# Worked example: ionisation energy, mean nearest-neighbour distance and in-plane Young's modulus of sheets that contain zirconium

In this exercise we look at 6 sheets that contain zirconium. For each one, the ionisation energy, mean nearest-neighbour distance and in-plane Young's modulus were calculated with PBEsol, using GPAW 26.7.0.

```
crystal   ionisation energy (eV)  mean nearest-neighbour distance (Å)  in-plane Young's modulus (N/m)
ZrSnS4                       6.5                                 2.55                              60
ZrO2                         7.9                                 2.10                             158
ZrPtSe4                      5.0                                 2.56                              49
Zr2HfSe6                     5.5                                 2.66                              66
ZrTe2                        5.5                                 2.90                              40
ZrS3                         5.9                                 2.34                              89
```

The highest ionisation energy in the table belongs to ZrO2 (7.9 eV). The lowest belongs to ZrPtSe4 (5.0 eV). In most rows, the ionisation energy is lower when the mean nearest-neighbour distance is larger. This is a tendency rather than a strict rule. Compare ZrTe2 and ZrPtSe4. ZrTe2 has the larger mean nearest-neighbour distance, 2.90 Å against 2.56 Å. But its ionisation energy, 5.5 eV, is higher than the 5.0 eV of ZrPtSe4. A useful pair to look at is ZrSnS4 and ZrPtSe4. With a mean nearest-neighbour distance of 2.55 Å and 2.56 Å they are close, yet the ionisation energy is 6.5 eV for ZrSnS4 and 5.0 eV for ZrPtSe4.